I calculated the lattice parameter a and density of states near the Fermi level of 6 crystals with the cubic Laves structure with r2SCAN+rVV10, using the unnamed plane-wave code, and the values are collected in the table below.

```
crystal  a (Å)  DOS within 0.2 eV of the Fermi level (states/eV per atom)
ThPt2     7.77                                                       0.76
ThIr2     7.65                                                       0.90
ThRu2     7.61                                                       1.17
ThFe2     7.44                                                       1.13
ThNi2     7.24                                                       0.98
NbCo2     6.66                                                       1.46
```

As far as I can see, density of states near the Fermi level tends to drop as lattice parameter a rises in this set. An exception I noticed is ThRu2: its lattice parameter a of 7.61 Å is above the 7.24 Å of ThNi2, but its density of states near the Fermi level, 1.17 states/eV per atom, is higher than the 0.98 states/eV per atom I get for ThNi2. I get the largest lattice parameter a for ThPt2 (7.77 Å) and the smallest lattice parameter a for NbCo2 (6.66 Å).